A look at transverse speed of sound, heat capacity at 300 K and Young's modulus in crystals of three elements

Calculations with PBEsol, run in VASP 6.6.1, supplied the transverse speed of sound, heat capacity at 300 K and Young's modulus of the 11 crystals of three elements collected in the table below.

```
crystal	structure	transverse speed of sound (km/s)	isobaric heat capacity at 300 K (J/(K·mol of atoms))	Young's modulus (GPa)
Ba3SrCl8	Pm-3m	1.942	24.99	36
NaTiO2	R-3m	4.624	21.07	217
GaInP2	R3m	2.978	22.36	101
PdPtAs4	P2_1/c	2.856	23.51	194
LaB2C2	P4/mbm	4.743	14.63	296
Rb2BrCl	P4/mmm	1.551	26.09	19
MgHg3Te4	P-43m	1.370	24.30	35
YOs2Si2	I4/mmm	2.902	22.58	231
Mg3TiB8	P6/mmm	6.941	16.02	354
Al3RhRu2	P-3m1	3.875	22.72	309
NaLi7Se4	P-43m	2.782	22.79	55
```

As a rule, crystals with a higher Young's modulus here also have a higher transverse speed of sound, though the pattern is not without exceptions. Not every crystal follows suit. Although PdPtAs4 exceeds GaInP2 in Young's modulus, with 194 GPa against 101 GPa, its transverse speed of sound of 2.856 km/s is lower than that of GaInP2, which is 2.978 km/s. The Young's modulus spans a range from 19 GPa for Rb2BrCl up to 354 GPa for Mg3TiB8.